The table lists the formation energy, maximum zone-centre phonon frequency without LO shift and shear modulus of 6 crystals of space group Cm, which we calculate with PBE+D3(BJ) in GPAW 26.7.0.

```json
[
  {"crystal": "WMoO4", "formation energy (eV/atom)": -1.902, "max. phonon at Γ, no LO shift (cm⁻¹)": 713, "shear modulus (GPa)": 59},
  {"crystal": "HfPtSe3S", "formation energy (eV/atom)": -0.856, "max. phonon at Γ, no LO shift (cm⁻¹)": 332, "shear modulus (GPa)": 22},
  {"crystal": "WMoSe3S", "formation energy (eV/atom)": -0.716, "max. phonon at Γ, no LO shift (cm⁻¹)": 400, "shear modulus (GPa)": 44},
  {"crystal": "Ga4SeS3", "formation energy (eV/atom)": -0.682, "max. phonon at Γ, no LO shift (cm⁻¹)": 361, "shear modulus (GPa)": 20},
  {"crystal": "NbBr2Cl2", "formation energy (eV/atom)": -1.275, "max. phonon at Γ, no LO shift (cm⁻¹)": 367, "shear modulus (GPa)": 9},
  {"crystal": "GaIn3Se4", "formation energy (eV/atom)": -0.494, "max. phonon at Γ, no LO shift (cm⁻¹)": 258, "shear modulus (GPa)": 16}
]
```

Sorting the rows by formation energy shows that the maximum zone-centre phonon frequency without LO shift mostly drops along the way, so a higher formation energy tends to mean a lower maximum zone-centre phonon frequency without LO shift. The tendency does not hold for WMoSe3S and HfPtSe3S. Although WMoSe3S has the higher formation energy of the two, -0.716 eV/atom against -0.856 eV/atom, its maximum zone-centre phonon frequency without LO shift of 400 cm⁻¹ is higher than the 332 cm⁻¹ of HfPtSe3S. Of all entries, WMoO4 shows the highest maximum zone-centre phonon frequency without LO shift (713 cm⁻¹) and GaIn3Se4 the lowest maximum zone-centre phonon frequency without LO shift (258 cm⁻¹).